### Mean nearest-neighbour distance and electron affinity across films with (100) faces

We calculate the mean nearest-neighbour distance and electron affinity of 16 films with (100) faces with PBEsol, using VASP, and collect the results below.

| crystal | crystal structure | film | mean nearest-neighbour distance (Å) | electron affinity (eV) |
|---|---|---|---|---|
| Ga2In3Sb5(100) | C2 | 15.1 Å | 2.7594 | 4.2 |
| BaCdSbF(100) | P4/nmm | 9.1 Å | 2.6816 | 2.4 |
| GaInSb2(100) | Pmn2_1 | 8.9 Å | 2.6793 | 3.9 |
| GaAlSb2(100) | P-4m2 | 19.6 Å | 2.6500 | 4.1 |
| Ag2S(100) | Cmcm | 4.7 Å | 2.3549 | 3.5 |
| Y2Sc3N5(100) | C2/m | 14.2 Å | 2.1849 | 2.8 |
| CsScF4(100) | I-4m2 | 4.1 Å | 2.1055 | 1.7 |
| Sc3Al2N5(100) | C2/m | 17.6 Å | 2.0491 | 3.2 |
| Sr2ScVO6(100) | I4/m | 8.3 Å | 1.9670 | 4.5 |
| CaTiO3(100) | Pnma | 8.2 Å | 1.9563 | 4.0 |
| CaGaN(100) | P4/nmm | 3.5 Å | 1.9472 | 2.2 |
| Ga3AsN2(100) | Imm2 | 3.4 Å | 1.9417 | 3.3 |
| NbNO(100) | I4_1md | 7.8 Å | 1.9140 | 5.0 |
| GaAlN2(100) | Pmn2_1 | 7.9 Å | 1.8573 | 3.6 |
| GeO2(100) | rutile | 6.6 Å | 1.8475 | 6.1 |
| SiO2(100) | rutile | 8.4 Å | 1.7367 | 4.0 |

These results do not tie the mean nearest-neighbour distance to the electron affinity in any consistent way. The 5 crystals that contain oxygen have a mean electron affinity of 4.7 eV, the others 3.2 eV.